Listed here are 10 crystals of space group P-3m1 that contain hydrogen together with their band gap and formation energy, each obtained from a PBE calculation in VASP 6.6.1.

| crystal | band gap (eV) | formation energy (eV/atom) |
|---|---|---|
| Na3As2PH18 | 0.0 | 0.24 |
| Na3AsP2H18 | 0.0 | 0.17 |
| Al2GaH9 | 0.0 | 0.11 |
| GaIn2H9 | 0.0 | 0.31 |
| Ca2PbH6 | 0.0 | -0.19 |
| SrMg2FeH8 | 1.7 | -0.38 |
| SrMg2CdH8 | 1.8 | 0.06 |
| Sc2GaH9 | 2.0 | 0.01 |
| SrCaMg2H8 | 2.5 | -0.21 |
| BaCaRe2H18 | 3.6 | -0.24 |

Sorting the table by formation energy shows the band gap changing in the opposite direction in most cases, if not in all. Compare SrMg2CdH8 with Ca2PbH6. The former has the higher formation energy, 0.06 eV/atom against -0.19 eV/atom, but its band gap is larger, 1.8 eV against 0.0 eV.